## Exercise: mean nearest-neighbour distance and density of states near the Fermi level of crystals of three elements

The mean nearest-neighbour distance and density of states near the Fermi level of 14 crystals of three elements are given below. These values come from calculations with PBE in GPAW. The calculations do not produce the mean atomic mass. That value is fixed by the composition of each crystal.

```
crystal           mean atomic mass (u)  mean nearest-neighbour distance (Å)  DOS within 0.2 eV of the Fermi level (states/eV per atom)
FeCo2Te4 (C2/m)                     98                                2.560                                                      0.666
Co3PdGe4 (C2/m)                     72                                2.435                                                      0.674
MnMoGe2 (P2_1)                      74                                2.490                                                      0.590
Zn3BiP (Pmm2)                       87                                2.557                                                      0.249
InCuAu (Cmcm)                      125                                2.764                                                      0.277
GaInBi2 (R-3m)                     151                                3.031                                                      0.631
ScNbH2 (Pmmm)                       35                                1.945                                                      0.459
TiSiGe (F222)                       50                                2.598                                                      0.373
HfGaAu (P-6m2)                     148                                2.724                                                      0.502
Cs2Ba3Sr3 (R3m)                    118                                4.406                                                      1.673
Zn2FePd (P4/mmm)                    73                                2.633                                                      0.484
Na2CrO2 (Immm)                      26                                2.131                                                      0.585
MgZnSi (P-6m2)                      39                                2.577                                                      0.261
TiAl2Mo (I4/mmm)                    49                                2.748                                                      0.609
```

Of all the crystals, Cs2Ba3Sr3 has the largest mean nearest-neighbour distance, with 4.406 Å. At the other end stands ScNbH2, with 1.945 Å. A tendency appears when we sort by the mean nearest-neighbour distance. As the mean nearest-neighbour distance becomes larger, the mean atomic mass mostly becomes higher. An exception to the trend: TiAl2Mo has a larger mean nearest-neighbour distance than FeCo2Te4 (2.748 Å against 2.560 Å), but a lower mean atomic mass (49 u against 98 u).